# Calculated minimum direct gap, elastic constant C12, mean nearest-neighbour distance and shear modulus for crystals of two elements

I ran MS2 calculations in GPAW for 7 crystals of two elements and collected their minimum direct gap, elastic constant C12, mean nearest-neighbour distance and shear modulus in the table below.

```
crystal     structure  minimum direct gap (eV)  C12 (GPa)  mean nearest-neighbour distance (Å)  shear modulus (GPa)
MgO         rock salt                     5.18         94                                2.106                  131
InP       zinc blende                     1.03         55                                2.553                   33
CdSe         wurtzite                     0.98         44                                2.644                   14
GaSb      zinc blende                     0.42         39                                2.646                   33
AlSb      zinc blende                     2.29         42                                2.669                   33
Mg2Ge    antifluorite                     1.47         24                                2.759                   46
CdTe         wurtzite                     1.06         33                                2.810                   14
```

I see a tendency for the elastic constant C12 to run against the mean nearest-neighbour distance: where the mean nearest-neighbour distance is larger, the elastic constant C12 is mostly lower. One exception is AlSb: its mean nearest-neighbour distance is larger than that of GaSb (2.669 Å against 2.646 Å), yet its elastic constant C12 is higher (42 GPa against 39 GPa). No crystal in the table exceeds MgO in elastic constant C12 (94 GPa), and none falls below Mg2Ge (24 GPa).